## Effective electron mass, mean nearest-neighbour distance, band gap and formation energy across crystals of space group C2/c that contain selenium

Here we have 7 crystals of space group C2/c that contain selenium, and for each one the table lists the effective electron mass, mean nearest-neighbour distance, band gap and formation energy, which we calculated with PBEsol in VASP 6.6.1.

```
crystal   electron mass (mₑ)  mean nearest-neighbour distance (Å)  band gap (eV)  formation energy (eV/atom)
CrSeO4                 0.732                               1.7308          0.519                       -0.91
Na3BSe3                1.337                               2.3830          1.969                       -0.77
Na3BSeS2               1.178                               2.2708          2.296                       -0.89
KAlSe2                 0.253                               2.6328          2.645                       -1.10
ZnSe2O5                0.794                               1.7617          3.002                       -1.01
CdSe2O5                0.807                               1.7809          3.042                       -0.95
MgSe2O5                1.671                               1.7572          3.258                       -1.41
```

- The band gap spans from 0.519 eV for CrSeO4 up to 3.258 eV for MgSe2O5.
- If you sort by band gap, the formation energy mostly goes down, so a larger band gap tends to come with a lower formation energy.
- Not every crystal fits, though. CdSe2O5 has a band gap of 3.042 eV against 2.645 eV for KAlSe2, but its formation energy, at -0.95 eV/atom, is higher than the -1.10 eV/atom of KAlSe2.